Below, 9 crystals of four elements with their volume per atom, maximum zone-centre phonon frequency without LO shift and Young's modulus, each value calculated at the PET-OMat-S level in UPET 0.3.1.

```
crystal     structure  volume per atom (Å³)  max. phonon at Γ, no LO shift (cm⁻¹)  Young's modulus (GPa)
AlFe6PN2        I-42m                  10.2                                626.33                  196.7
TiTa2NbO8        Cmm2                  11.8                                707.52                  233.6
InAu2SnSb        P3m1                  25.2                                128.99                   10.6
MnFe2NiB2        Fmm2                   9.1                                531.93                  308.0
YSc6AlN8         C2/m                  11.6                                639.58                  333.2
MnFeNiPd         Pmmm                  13.0                                262.54                  140.9
Zr3Ru2WSi3       Amm2                  16.3                                395.17                  232.4
InCu2BiSb2        R3m                  24.2                                154.31                   30.0
CaZrCo4Si4       C2/m                  14.2                                437.64                  225.2
```

The highest Young's modulus in the table belongs to YSc6AlN8 (333.2 GPa), the lowest to InAu2SnSb (10.6 GPa). As a rule, Young's modulus and maximum zone-centre phonon frequency without LO shift go up together here: a higher Young's modulus mostly comes with a higher maximum zone-centre phonon frequency without LO shift. Compare Zr3Ru2WSi3 with AlFe6PN2: Young's modulus 232.4 GPa against 196.7 GPa, so Zr3Ru2WSi3 has the higher Young's modulus. Its maximum zone-centre phonon frequency without LO shift, 395.17 cm⁻¹, is still lower than the 626.33 cm⁻¹ of AlFe6PN2. TiTa2NbO8 and Zr3Ru2WSi3 have nearly the same Young's modulus (233.6 GPa and 232.4 GPa) but clearly different maximum zone-centre phonon frequency without LO shift (707.52 cm⁻¹ and 395.17 cm⁻¹). Calculations of this kind don't show whether all of these crystals can be made. Some of them exist only on paper.